The mean nearest-neighbour distance and minimum direct gap of crystals of space group Cm as calculated

Using SIESTA 5.4.2 with PBE, the mean nearest-neighbour distance and minimum direct gap were calculated for 8 crystals of space group Cm, and the table below presents them side by side.

| crystal | mean nearest-neighbour distance (Å) | minimum direct gap (eV) |
|---|---|---|
| Ga2InN3 | 2.008 | 0.57 |
| Zn2SeS | 2.385 | 1.72 |
| Cd3HgS4 | 2.575 | 0.79 |
| GaInP2 | 2.449 | 0.84 |
| Na2BrClO6 | 1.789 | 3.36 |
| Al3GaAs3P | 2.444 | 1.47 |
| Al3GaSb3P | 2.556 | 0.34 |
| ScGa3O6 | 1.948 | 2.43 |

The two ends of the table in minimum direct gap are Na2BrClO6, with 3.36 eV, and Al3GaSb3P, with 0.34 eV, the former having the largest minimum direct gap and the latter the smallest minimum direct gap. The table suggests that the minimum direct gap runs against the mean nearest-neighbour distance, so that a larger mean nearest-neighbour distance generally goes along with a smaller minimum direct gap. Compare GaInP2 with Ga2InN3: GaInP2 has the larger mean nearest-neighbour distance, 2.449 Å against 2.008 Å, while its minimum direct gap of 0.84 eV is larger than the 0.57 eV of Ga2InN3. Among the crystals in the table, 3 contain phosphorus. Their mean minimum direct gap is 0.88 eV, whereas the mean for the others is 1.77 eV.